## Films with (10-10) faces that contain nitrogen: work function and density of states near the Fermi level

This table gives calculated work function and density of states near the Fermi level of 10 films with (10-10) faces that contain nitrogen. The calculations were done with PBEsol in GPAW.

```
crystal            crystal structure                    film  work function (eV)  DOS within 0.2 eV of the Fermi level (states/eV per atom)
Ta3Mo3P2N4(10-10)                  –   7 Å, P at the surface               5.028                                                      0.583
Zr2CN(10-10)                    R-3m                   4.7 Å               4.129                                                      0.561
NbN(10-10)                 NiAs type                   7.7 Å               3.667                                                      0.469
Ta5NbN6(10-10)                 P-62m                   9.0 Å               4.692                                                      0.454
TaMoN2(10-10)                  P-3m1                   7.4 Å               4.466                                                      0.432
HfNb2CN2(10-10)                P-3m1                   8.2 Å               4.142                                                      0.401
Zr2TiN3(10-10)                     –  8 Å, Ti at the surface               3.128                                                      0.374
Ta6Nb3P2N7(10-10)                  –  14 Å, P at the surface               4.944                                                      0.353
Al2PN(10-10)                    R-3m                   5.4 Å               4.682                                                      0.243
AlB3N4(10-10)                      –  9 Å, Al at the surface               3.888                                                      0.134
```

At 0.583 states/eV per atom, the density of states near the Fermi level of Ta3Mo3P2N4(10-10) is the highest in the table. At 0.134 states/eV per atom, that of AlB3N4(10-10) is the lowest. The table shows no clear relation between work function and density of states near the Fermi level. The work function hardly separates Ta5NbN6(10-10) (4.692 eV) from Al2PN(10-10) (4.682 eV), while the density of states near the Fermi level does, with 0.454 states/eV per atom against 0.243 states/eV per atom.